### A table of Debye temperature and density for crystals that contain arsenic

Here we look at 8 crystals that contain arsenic. For each one, the table gives the Debye temperature and density as calculated with r2SCAN+rVV10 using the unnamed code.

| crystal | elastic Debye temperature (K) | density (g/cm³) |
|---|---|---|
| In4As3P (Amm2) | 258.8 | 5.410 |
| GaInAs2 (R3m) | 287.1 | 5.486 |
| Al3In3Bi3AsP2 (Cm) | 235.0 | 5.697 |
| RuAs2 (Pnnm) | 492.7 | 8.309 |
| Al3In3Bi3As2P (Cm) | 229.0 | 5.811 |
| GaInAs2 (P-4m2) | 289.0 | 5.504 |
| Ca4As2O (I4/mmm) | 430.1 | 3.460 |
| MgSiAsP (I2_12_12_1) | 401.2 | 2.999 |

Within this table, knowing the Debye temperature of a crystal does not help to predict its density in any clear way. A quick scan shows that the density ranges from 2.999 g/cm³ for MgSiAsP up to 8.309 g/cm³ for RuAs2.